For 17 crystals of space group P4/mmm, the table gives the density, density of states near the Fermi level and mean nearest-neighbour distance as calculated with r2SCAN in the unnamed code.

```
crystal    density (g/cm³)  DOS within 0.2 eV of the Fermi level (states/eV per atom)  mean nearest-neighbour distance (Å)
AlGaNi2                7.5                                                      0.418                                 2.48
NbAl5Co4               6.3                                                      0.471                                 2.49
Ta3Ru2W               16.0                                                      0.606                                 2.73
TaNb4Mo5              10.3                                                      0.629                                 2.79
HgGeTeS                7.3                                                      0.245                                 2.86
TaAl5Rh4               8.7                                                      0.293                                 2.60
ZrHfTi2N4              8.1                                                      0.404                                 2.19
In2Au                 10.2                                                      0.329                                 2.89
NbMo5                  9.9                                                      0.542                                 2.74
Ta3Co2Cu              14.2                                                      0.937                                 2.66
Ba2TaBiO6              8.0                                                      0.088                                 2.25
LuAl2GaO6              6.8                                                      0.221                                 1.97
Li2MgSb                3.4                                                      0.181                                 3.00
Zn3GeO4                6.5                                                      0.056                                 2.10
Al2PtMo                9.8                                                      0.698                                 2.68
Ta2NbVC4              10.7                                                      0.440                                 2.20
Ba2ZrNbO6              6.4                                                      0.234                                 2.23
```

Where the density of states near the Fermi level is higher, the density tends to be higher too. NbAl5Co4 and Ba2TaBiO6 break the tendency. The density of states near the Fermi level is higher for NbAl5Co4 (0.471 states/eV per atom, against 0.088 states/eV per atom), while the density is lower for NbAl5Co4 (6.3 g/cm³, against 8.0 g/cm³). The density of states near the Fermi level ranges from 0.056 states/eV per atom for Zn3GeO4 to 0.937 states/eV per atom for Ta3Co2Cu.